Net spin moment per atom, density of states near the Fermi level and degree of spin polarisation near the Fermi level across crystals that contain iron

For 15 crystals that contain iron, optB88-vdW calculations in VASP yield the net spin moment per atom, density of states near the Fermi level and degree of spin polarisation near the Fermi level shown in the table. The crystal structures come from an earlier relaxation with PBEsol. The mean atomic mass does not come from the calculations. It follows directly from the formula.

| crystal | net moment per atom (μB) | DOS within 0.2 eV of the Fermi level (states/eV per atom) | mean atomic mass (u) | degree of spin polarisation (%) |
|---|---|---|---|---|
| FeCo (P2_1/m) | 2.1 | 0.967 | 57.39 | 64 |
| Fe3Co2Ni (P4/mmm) | 2.0 | 1.083 | 57.35 | 76 |
| Fe6AuPt (P4/mmm) | 2.0 | 1.046 | 90.89 | 52 |
| Fe6AgPt (P4/mmm) | 2.0 | 1.090 | 79.75 | 52 |
| Fe3Co2Pd (P4/mmm) | 2.0 | 0.730 | 65.30 | 61 |
| Fe3Co2Pt (P4/mmm) | 1.9 | 0.770 | 80.08 | 56 |
| Fe4CoNiPt2 (Cm) | 1.7 | 0.882 | 91.40 | 34 |
| FeNi (CsCl type) | 1.7 | 1.514 | 57.27 | 83 |
| MnFe2Ni2Pt3 (Pmmm) | 1.4 | 0.905 | 108.66 | 26 |
| Fe2CoNi4Pt (Pmmm) | 1.3 | 0.683 | 75.06 | 47 |
| MnFe2Ni5Pt2 (P4mm) | 1.2 | 1.330 | 85.03 | 34 |
| MnFe2Pd5Pt2 (P4mm) | 1.2 | 1.040 | 108.89 | 28 |
| Fe2Ni2PdPt3 (Pmmm) | 1.1 | 0.938 | 115.09 | 57 |
| Fe4Te3S (Pmm2) | 0.6 | 0.734 | 79.78 | 14 |
| FePt3B4 (Pm) | 0.1 | 0.344 | 85.54 | 0 |

- The degree of spin polarisation near the Fermi level and the net spin moment per atom mostly increase together across the table.
- Fe2Ni2PdPt3 and Fe4CoNiPt2 go the other way. Fe2Ni2PdPt3 has the higher degree of spin polarisation near the Fermi level, 57 % against 34 %, and still its net spin moment per atom is smaller, 1.1 μB against 1.7 μB.
- Moving one element down its group, the degree of spin polarisation near the Fermi level falls at each step: Fe3Co2Ni 76 %, Fe3Co2Pd 61 %, Fe3Co2Pt 56 %.
- FeNi tops the table in degree of spin polarisation near the Fermi level with 83 %. FePt3B4 sits at the bottom with 0 %.
- The mean degree of spin polarisation near the Fermi level is 39 % over the 10 crystals that contain platinum and 60 % over the others.

Calculations like these leave open whether every listed crystal can be made, and some exist only on paper.